**Table of calculated band gaps: crystals that contain cadmium**

The following table gives the band gaps of 6 crystals that contain cadmium, as calculated in SIESTA with RPBE. Structural relaxation was done in advance with r2SCAN, and these calculations start from the relaxed structures. The mean atomic mass is taken from the formula of each crystal and was not calculated.

```
crystal              band gap (eV)  mean atomic mass (u)
Zn2Cd3HgS6 (Cm)                1.3                 71.75
Cd4Hg2Se3S3 (P-3m1)            0.0                 98.66
SrCd2AsP (P4mm)                0.9                 83.67
CdCu2SiTe4 (I-42m)             0.6                 97.25
Zn2Cd4Se3S3 (P-3m1)            0.0                 76.12
MgZn4CdO6 (Cm)                 1.0                 41.19
```

The band gap and the mean atomic mass mostly move in opposite directions. A crystal with a larger band gap usually has a lower mean atomic mass. One exception: CdCu2SiTe4 has a larger band gap than Zn2Cd4Se3S3 (0.6 eV against 0.0 eV), while the mean atomic mass of CdCu2SiTe4 is higher (97.25 u against 76.12 u).

Band gaps calculated with RPBE are usually smaller than measured ones.